Crystals that contain cobalt compared by maximum atomic spin moment and formation energy

We calculated the maximum atomic spin moment and formation energy for 12 crystals that contain cobalt with PBEsol in GPAW, and the results are listed below. The mean atomic mass is worked out from the formula, not from the calculations.

\begin{tabular}{lrrrr}
\hline
crystal & structure & max. spin moment of an atom (μB) & mean atomic mass (u) & formation energy (eV/atom) \\
\hline
Co2Pb3 & P-4c2 & 0.8 & 147.89 & 0.3422 \\
CoNiW4 & R-3m & 0.6 & 142.16 & 0.7518 \\
Co7Au2Sn3 & P3m1 & 1.6 & 96.88 & 0.1172 \\
Fe3Co3PtW & P-4m2 & 2.3 & 90.41 & -0.0137 \\
CoRh & P2/m & 1.7 & 80.92 & 0.0779 \\
Co2RhMo & P3m1 & 1.7 & 79.18 & 0.0878 \\
Mn2CoNi4Pt & Pmm2 & 3.0 & 74.83 & -0.0891 \\
Co5Pd & P4/mmm & 1.7 & 66.85 & 0.0571 \\
MnCoNi6 & Pmm2 & 2.9 & 58.25 & -0.0190 \\
ZrVCo4Si4 & C2/m & 0.4 & 49.02 & -0.6293 \\
Al4CoCu3 & P3m1 & 1.0 & 44.69 & -0.0050 \\
Al8Co3Ni2Cu3 & Pmm2 & 0.4 & 43.79 & -0.4787 \\
\hline
\end{tabular}

For this set of crystals, there is no clear link between the maximum atomic spin moment and the mean atomic mass.